### Table of density and volume per atom for crystals of space group Pmm2

This table gives the density and volume per atom of 7 crystals of space group Pmm2 as calculated with PBE in VASP 6.6.1. The mean atomic mass in the table is not a calculated result but follows directly from the formula. Measured volumes are usually slightly smaller than those from PBE, and measured densities correspondingly slightly higher.

| crystal | density (g/cm³) | volume per atom (Å³) | mean atomic mass (u) |
|---|---|---|---|
| TaWMo2As2P2 | 10.1 | 15.77 | 96.06 |
| Cd2Hg2SeS3 | 6.1 | 27.44 | 100.14 |
| AlSb3P4 | 4.7 | 22.67 | 64.52 |
| Ir2RuW | 19.1 | 14.55 | 167.34 |
| HfTi2MoSi4 | 6.5 | 15.51 | 60.31 |
| PtRu11 | 13.0 | 13.90 | 108.90 |
| Cd3Pt3Sn2 | 11.2 | 21.59 | 144.99 |

Crystals with a higher density tend to have a smaller volume per atom. The density of Cd3Pt3Sn2 is higher than that of HfTi2MoSi4, 11.2 g/cm³ compared with 6.5 g/cm³, and still its volume per atom is larger: 21.59 Å³ for Cd3Pt3Sn2, 15.51 Å³ for HfTi2MoSi4.

Comparing Cd3Pt3Sn2 with HfTi2MoSi4, the volume per atom is larger for Cd3Pt3Sn2, but the mean atomic mass is larger as well, 144.99 u against 60.31 u. This is why Cd3Pt3Sn2 is the denser crystal. In the volume per atom column, the top value is found for Cd2Hg2SeS3 and the bottom value for PtRu11, 27.44 Å³ and 13.90 Å³ respectively.